Table of minimum optical phonon frequency and lattice parameter c for crystals of the CdI2 type

Below are 9 crystals of the CdI2 type with their minimum optical phonon frequency and lattice parameter c, each calculated with PET-OMat-S using UPET 0.3.1.

```
crystal  min. optical phonon at Γ (cm⁻¹)  c (Å)
Al2Pt                             113.24  6.212
Al2Cd                              46.89  7.515
LiAg2                              52.58  6.857
IrTe2                             114.81  5.473
LiAu2                              31.55  6.881
NaGe2                             107.74  5.091
LiCu2                              80.82  6.368
Li2F                              187.34  5.058
ZnAl2                              94.35  6.827
```

Of all entries, Li2F has the highest minimum optical phonon frequency (187.34 cm⁻¹) and LiAu2 the lowest minimum optical phonon frequency (31.55 cm⁻¹). The minimum optical phonon frequency and the lattice parameter c mostly run in opposite directions: a higher minimum optical phonon frequency usually comes with a smaller lattice parameter c. One exception involves Al2Pt and NaGe2. The minimum optical phonon frequency of Al2Pt (113.24 cm⁻¹) exceeds that of NaGe2 (107.74 cm⁻¹), while its lattice parameter c (6.212 Å) is larger than that of NaGe2 (5.091 Å). The minimum optical phonon frequency drops steadily along LiCu2 80.82 cm⁻¹, LiAg2 52.58 cm⁻¹, LiAu2 31.55 cm⁻¹, where a single element descends its group.